Crystals of two elements: band gap, density and volume per atom

This entry collects the band gap, density and volume per atom of 11 crystals of two elements. The values are results of HSE06 calculations performed with VASP. Unlike the other columns, the mean atomic mass requires no calculation, being fixed by the formula.

```
crystal,band gap (eV),density (g/cm³),mean atomic mass (u),volume per atom (Å³)
BeS (P6_3/mmc),5.25,1.79,21,19.0
MgS (zinc blende),4.50,2.06,28,22.7
Na2Te (antifluorite),2.83,2.99,58,32.1
Rb2Te (antifluorite),2.66,3.17,100,52.1
MgO (rock salt),6.52,3.62,20,9.2
SrTe (P6_3/mmc),2.91,3.86,108,46.3
GaSe (P6_3/mmc),1.75,5.02,74,24.6
BeI2 (CdI2 type),3.26,5.15,88,28.2
TaF3 (ReO3 type),0.00,5.78,59,17.1
GaAs (P4/mmm),0.00,6.14,72,19.6
WS2 (P6_3/mmc),1.71,7.57,83,18.1
```

Taken as a whole, the table shows a lower density for crystals whose band gap is larger. Compare BeI2 and Rb2Te: the band gap is larger for BeI2 (3.26 eV against 2.66 eV), whereas the density of BeI2 is higher (5.15 g/cm³ against 3.17 g/cm³). This does not follow the tendency. The same irregularity appears in the comparison of MgO with MgS. Here the band gap of MgO (6.52 eV) is larger than that of MgS (4.50 eV), and yet the density of MgO is higher, 3.62 g/cm³ against 2.06 g/cm³. Of the crystals in the table, WS2 has the highest density, at 7.57 g/cm³, and BeS the lowest, at 1.79 g/cm³.